For 6 crystals of three elements, the elastic constant C12 and volume per atom were calculated with PBE+D4 in CP2K 2026.2, and the table gathers the results.

| crystal | C12 (GPa) | volume per atom (Å³) |
|---|---|---|
| ZnHgS2 (P-4m2) | 38 | 22.62 |
| Al2SbP (P-4m2) | 27 | 24.39 |
| InSbSe3 (R3m) | 35 | 25.88 |
| In3AsP2 (I-4m2) | 28 | 26.74 |
| Ga2TeSe (P-6m2) | 17 | 27.27 |
| K3SbTe4 (I-43m) | 8 | 37.48 |

- The largest volume per atom in the table belongs to K3SbTe4, at 37.48 Å³, and the smallest volume per atom to ZnHgS2, at 22.62 Å³.
- Sorting the table by volume per atom reveals a broad trend: crystals with a larger volume per atom mostly have a lower elastic constant C12.
- InSbSe3 and Al2SbP do not fit the pattern. The volume per atom of InSbSe3, 25.88 Å³, is larger than that of Al2SbP, 24.39 Å³, but its elastic constant C12 is higher: 35 GPa versus 27 GPa.